# Values of volume per atom and density in crystals of space group Pmmm

For 14 crystals of space group Pmmm I have put together the volume per atom and density below. None of these numbers are measured. They come from PET-MAD-S 1.6 calculations run in UPET 0.3.1. The mean atomic mass column did not need any calculation, since it comes straight from the chemical formula.

\begin{tabular}{lrrr}
\hline
crystal & volume per atom (Å³) & mean atomic mass (u) & density (g/cm³) \\
\hline
ScVH2 & 10.3 & 24 & 3.947 \\
GeSn3O8 & 11.4 & 46 & 6.741 \\
CoNi3Si8 & 12.7 & 38 & 4.997 \\
BaSrTiSnO6 & 13.1 & 49 & 6.201 \\
YIn3N4 & 13.1 & 61 & 7.755 \\
RhIr & 14.0 & 148 & 17.490 \\
TaNbV2Si4 & 14.3 & 61 & 7.075 \\
Ti3NbSi4 & 14.8 & 44 & 4.893 \\
Ti2AlGa & 15.8 & 48 & 5.070 \\
ZrHfNb2Si4 & 16.9 & 71 & 6.976 \\
AgAu7 & 17.8 & 186 & 17.367 \\
In3AuP4 & 20.8 & 83 & 6.646 \\
HfTeHF & 22.7 & 82 & 5.963 \\
Ge3SnTe4 & 28.1 & 106 & 6.252 \\
\hline
\end{tabular}

- The density ranges from 3.947 g/cm³ for ScVH2 up to 17.490 g/cm³ for RhIr.
- There is a tendency for a higher density to go with a higher mean atomic mass. It is a tendency, not a strict rule.
- Compare YIn3N4 with Ge3SnTe4: the density is 7.755 g/cm³ for YIn3N4 and 6.252 g/cm³ for Ge3SnTe4, so YIn3N4 has the higher density. Even so, its mean atomic mass of 61 u is lower than the 106 u of Ge3SnTe4.
- Ge3SnTe4 has the heavier atoms, yet it is the less dense of the two. That is because its volume per atom is larger: 28.1 Å³ for Ge3SnTe4 compared with 13.1 Å³ for YIn3N4. Since density is mean atomic mass divided by volume per atom, this is enough to account for it.